# Minimum direct gaps for crystals of three elements

For 8 crystals of three elements, the minimum direct gaps were calculated in GPAW with PBE0@PBE. The results are tabulated here. The structures used here were first relaxed with PBE. The column of mean atomic mass comes from the chemical formula alone.

| crystal | structure | minimum direct gap (eV) | mean atomic mass (u) |
|---|---|---|---|
| BaSr3F8 | Pm-3m | 9.53 | 46 |
| CaMgF4 | P4/mmm | 9.19 | 23 |
| YTaO4 | Pbcn | 6.00 | 56 |
| NaLuS2 | R-3m | 5.15 | 66 |
| Ag2BrCl | R-3m | 2.84 | 83 |
| Pb4SeS3 | Pm-3m | 1.50 | 125 |
| Cd4HgTe5 | Imm2 | 1.50 | 129 |
| Pb6S5O | C2/m | 1.20 | 118 |

Of all entries, BaSr3F8 shows the largest minimum direct gap (9.53 eV) and Pb6S5O the smallest minimum direct gap (1.20 eV). Where the mean atomic mass is higher, the minimum direct gap is usually smaller. One case against the trend: for Cd4HgTe5 the mean atomic mass is 129 u and the minimum direct gap is 1.50 eV, for Pb6S5O the mean atomic mass is 118 u and the minimum direct gap is 1.20 eV. The higher mean atomic mass here comes with the larger minimum direct gap. Mean minimum direct gap: 2.62 eV for the 3 crystals that contain sulfur, 5.81 eV for the rest.